### Calculated maximum atomic spin moments of crystals that contain iron

We calculated the maximum atomic spin moments of 12 crystals that contain iron with PW91, using GPAW, and collect the results in the table below. Prior to these calculations, the crystal structures were relaxed with PBEsol. The mean atomic mass is determined by the composition and is therefore not an outcome of the calculations.

| crystal | structure | max. spin moment of an atom (μB) | mean atomic mass (u) |
|---|---|---|---|
| Fe2CoNiB4 | Pmm2 | 0.766 | 34 |
| ScFeGe | P-62m | 1.606 | 58 |
| FeSn | P6/mmm | 1.688 | 87 |
| Be2Fe | P6_3/mmc | 1.835 | 25 |
| Fe3C | Pnma | 1.852 | 45 |
| Fe3Ag | Cu3Au type | 2.498 | 69 |
| Fe3Co | P4/mmm | 2.534 | 57 |
| Fe4CoPd | Pm | 2.673 | 65 |
| FeAg | P4/mmm | 2.745 | 82 |
| FeAg3 | Cu3Au type | 2.836 | 95 |
| FePt | CsCl type | 2.913 | 125 |
| Fe3Ni5Pt4 | Pmmm | 2.956 | 103 |

With a maximum atomic spin moment of 2.956 μB, Fe3Ni5Pt4 stands at the upper end of the range, while Fe2CoNiB4, at 0.766 μB, marks the lower end. The maximum atomic spin moment and the mean atomic mass are positively correlated: where the maximum atomic spin moment is larger, the mean atomic mass is usually higher too.

For Fe3Co and FeSn the trend is reversed: Fe3Co has the larger maximum atomic spin moment of the two (2.534 μB against 1.688 μB), while its mean atomic mass is lower (57 u against 87 u). The same kind of exception also holds for Be2Fe and ScFeGe, where the maximum atomic spin moment of Be2Fe (1.835 μB) is larger than that of ScFeGe (1.606 μB), although the mean atomic mass of Be2Fe (25 u) is lower than the 58 u of ScFeGe. For the 3 crystals that contain silver, we obtain a mean maximum atomic spin moment of 2.693 μB, while the rest average 2.091 μB.